Crystals that contain germanium, calculated bulk modulus and shear modulus

Each row gives bulk modulus and shear modulus for one of 7 crystals that contain germanium. The numbers were calculated with MACE-MPA-0, using MACE.

```
crystal,structure,bulk modulus (GPa),shear modulus (GPa)
ZnNi12Ge3,Im-3m,178,76.67
Pd4SiGe,P-6,162,49.75
Pd6SiGe2,P3,147,41.82
NiGe,NiAs type,129,36.82
Co2Si2Ge,I4/mmm,123,35.57
MnFe5Ge2Sn2,Cm,82,47.03
CaCu2GeSe2S2,C2,47,10.88
```

The bulk modulus ranges from 47 GPa for CaCu2GeSe2S2 to 178 GPa for ZnNi12Ge3. On the whole, the bulk modulus is higher in crystals whose shear modulus is higher. MnFe5Ge2Sn2 breaks the pattern when set beside NiGe. Its shear modulus is higher (47.03 GPa against 36.82 GPa). Its bulk modulus, however, is lower (82 GPa against 129 GPa).